For this numerical experiment the mean nearest-neighbour distance and surface energy of 11 films with (11-20) faces were calculated with PET-OMat-S, using UPET, and the results are collected in the following table.

```
crystal	crystal structure	film	mean nearest-neighbour distance (Å)	surface energy (J/m²)
Al(11-20)	hcp	5.7 Å	2.71	0.9
TiAl3Cu(11-20)	P3m1	4.2 Å	2.59	1.2
CaMg(11-20)	R-3m	14.8 Å	3.37	0.4
PbS(11-20)	P6_3mc	6.2 Å	2.63	0.4
Si3Ge4C(11-20)	R3m	3.7 Å	2.19	0.6
ZnBe3Se2S2(11-20)	R3m	3.6 Å	2.10	0.2
Si5GeC2(11-20)	R3m	6.5 Å	2.06	0.8
AlGaInAs3(11-20)	P3m1	8.2 Å	2.50	0.5
TaAl(11-20)	WC type	8.8 Å	2.77	1.9
Al3As2P(11-20)	P3m1	9.9 Å	2.41	0.8
WN2(11-20)	P6_3/mmc	7.3 Å	1.59	3.2
```

Comparing the surface energy with the mean nearest-neighbour distance, we find no consistent pattern in these data. The mean nearest-neighbour distance of CaMg(11-20), 3.37 Å, is the largest in the set, whereas that of WN2(11-20), 1.59 Å, is the smallest.